The following table holds calculated values. It gives the mean nearest-neighbour distance, band gap and density for 15 crystals of space group C2/m. The calculations used r2SCAN+D3(BJ) in VASP. The column for mean atomic mass needs no calculation. It is taken from the chemical formula.

| crystal | mean atomic mass (u) | mean nearest-neighbour distance (Å) | band gap (eV) | density (g/cm³) |
|---|---|---|---|---|
| Bi4Te3Se3 | 146 | 2.95 | 0.56 | 7.5 |
| In3Te4 | 122 | 2.93 | 0.00 | 6.5 |
| In2Te3 | 122 | 2.93 | 0.00 | 6.6 |
| InSbSe3 | 95 | 2.75 | 0.00 | 6.0 |
| In3Se4 | 94 | 2.72 | 0.00 | 6.2 |
| Zr2Sn3Se10 | 89 | 2.69 | 0.58 | 5.6 |
| In4Te3S3 | 94 | 2.66 | 0.00 | 5.6 |
| Se | 79 | 2.64 | 0.00 | 5.9 |
| ZrTi2Te2Se4 | 84 | 2.62 | 0.00 | 5.6 |
| MoTeSe | 101 | 2.59 | 0.91 | 7.2 |
| InSb2S4Cl | 65 | 2.53 | 1.78 | 4.5 |
| TaPt2Se6 | 116 | 2.53 | 0.00 | 8.7 |
| BiS2 | 91 | 2.43 | 1.33 | 6.3 |
| Pt3SnS8 | 80 | 2.40 | 1.19 | 6.7 |
| In2Ge2O7 | 44 | 1.83 | 2.70 | 5.6 |

- Among these crystals, the density is highest for TaPt2Se6 (8.7 g/cm³). It is lowest for InSb2S4Cl (4.5 g/cm³).
- In most cases, the crystal with the higher mean atomic mass also has the higher density.
- Compare InSbSe3 with Pt3SnS8. The mean atomic mass is higher for InSbSe3 (95 u against 80 u). The density is lower for InSbSe3 (6.0 g/cm³ against 6.7 g/cm³). This runs against the tendency.
- InSbSe3 is less dense than Pt3SnS8, although its atoms are heavier. The reason is the space they occupy. The volume per atom of InSbSe3 is 26.10 Å³, against 19.93 Å³ for Pt3SnS8. Since density is mean atomic mass over volume per atom, this explains the difference.